Summary of Grüneisen parameter, entropy at 298 K and bulk modulus in crystals of space group P3m1 that contain carbon

Below are 9 crystals of space group P3m1 that contain carbon with their Grüneisen parameter, entropy at 298 K and bulk modulus, all computed at the PBEsol level using VASP.

\begin{tabular}{lrrr}
\hline
crystal & Grüneisen parameter at 300 K & entropy at 298 K (J/(K·mol of atoms)) & bulk modulus (GPa) \\
\hline
CsRbPdC2 & 1.177 & 37.6 & 33.77 \\
ZrSiC2 & 0.688 & 15.8 & 164.74 \\
HfSiC2 & 0.670 & 17.1 & 175.44 \\
TiSi3C4 & 0.599 & 10.7 & 204.16 \\
TaSiC2 & 0.595 & 17.0 & 207.94 \\
MoSi3C4 & 0.578 & 13.0 & 221.02 \\
WSi3C4 & 0.562 & 13.8 & 229.87 \\
Si5C & 0.451 & 17.8 & 102.21 \\
Si3C & -0.135 & 16.4 & 108.23 \\
\hline
\end{tabular}

Of all entries, WSi3C4 has the highest bulk modulus, at 229.87 GPa, and CsRbPdC2 the lowest, at 33.77 GPa. As the entropy at 298 K rises, the bulk modulus mostly drops, though not in every case. HfSiC2 runs against this trend: its entropy at 298 K is higher than that of Si3C (17.1 J/(K·mol of atoms) against 16.4 J/(K·mol of atoms)), yet its bulk modulus, at 175.44 GPa, is higher than the 108.23 GPa of Si3C.